Values of distance to the site's neighbours, substitution energy, maximum gap near the Fermi level and change in volume per atom in chlorine-doped crystals

The table below lists the distance to the site's neighbours, substitution energy, maximum gap near the Fermi level and change in volume per atom of 12 chlorine-doped crystals, all calculated with r2SCAN in VASP.

```
crystal    crystal structure                      defect  mean distance to neighbours (Å)  substitution energy (eV)  max. gap near the Fermi level (eV)  change in volume (%)
AlN                 wurtzite  Cl-doped, cell of 72 atoms                           2.3866                      8.74                                 4.5                   2.4
ScAl2InO6              P-3m1  Cl-doped, cell of 40 atoms                           2.2345                      6.05                                 3.1                   4.2
Ca3PbO                 Pm-3m  Cl-doped, cell of 35 atoms                           2.6793                      4.04                                 0.2                   4.0
Na2Zn2O3            P4_32_12  Cl-doped, cell of 28 atoms                           2.3798                      2.30                                 1.7                   7.1
ZnS                 wurtzite  Cl-doped, cell of 36 atoms                           2.5335                      2.16                                 2.6                   2.1
Al4SeC2S                 I-4  Cl-doped, cell of 64 atoms                           2.5677                      0.99                                 1.8                  −0.3
Cd3TeSeS                P3m1  Cl-doped, cell of 36 atoms                           2.8575                      0.58                                 0.3                   2.0
In2CdSe4               P-42m  Cl-doped, cell of 28 atoms                           2.7194                      0.47                                 1.2                   1.6
CdSe             zinc blende  Cl-doped, cell of 32 atoms                           2.8177                      0.45                                 1.0                   1.3
Cd2HgSe3               I-4m2  Cl-doped, cell of 30 atoms                           2.8243                      0.17                                 0.4                   1.3
PbSe               rock salt  Cl-doped, cell of 32 atoms                           3.1844                     −0.11                                 0.4                   0.3
ZrSeS                   Imma  Cl-doped, cell of 24 atoms                           2.7339                     −0.79                                 0.6                  −0.8
```

Looking at the substitution energy, the largest value belongs to Cl-doped AlN (8.74 eV) and the smallest to Cl-doped ZrSeS (−0.79 eV). The substitution energy and the change in volume per atom largely go together in this set: a higher substitution energy usually comes with a larger change in volume per atom. One exception is given by Cl-doped AlN and Cl-doped Na2Zn2O3: the substitution energy is higher for Cl-doped AlN (8.74 eV) than for Cl-doped Na2Zn2O3 (2.30 eV), while the change in volume per atom is smaller for Cl-doped AlN (2.4 %) than for Cl-doped Na2Zn2O3 (7.1 %). The mean substitution energy is 0.25 eV among the 7 entries that contain selenium and 4.66 eV among those that do not.

The defects considered here are neutral. Their energies are given for atoms exchanged with the pure elements.